# Calculated formation energy, density and maximum zone-centre phonon frequency without LO shift of crystals that contain caesium

The following table contains 7 crystals that contain caesium. For each, the formation energy, density and maximum zone-centre phonon frequency without LO shift were computed with r2SCAN in GPAW 26.7.0.

| crystal | structure | formation energy (eV/atom) | density (g/cm³) | max. phonon at Γ, no LO shift (cm⁻¹) |
|---|---|---|---|---|
| CsNa2Bi | Heusler | −0.47 | 4.66 | 125.21 |
| Cs2SnBr6 | Fm-3m | −1.58 | 4.34 | 207.39 |
| Cs2SnCl6 | Fm-3m | −1.81 | 3.48 | 298.50 |
| CsBr | rock salt | −2.12 | 3.60 | 73.71 |
| Cs2BrCl | Heusler | −2.18 | 4.16 | 96.82 |
| Cs2LiLuCl6 | Fm-3m | −2.45 | 3.89 | 286.86 |
| Cs2LiYCl6 | Fm-3m | −2.47 | 3.31 | 282.79 |

In general, the formation energy is higher where the density is higher, with some exceptions. The tendency does not hold for Cs2BrCl and Cs2SnCl6: with 4.16 g/cm³ the density of Cs2BrCl is higher than the 3.48 g/cm³ of Cs2SnCl6, while the formation energy of Cs2BrCl, −2.18 eV/atom, is lower than that of Cs2SnCl6, −1.81 eV/atom.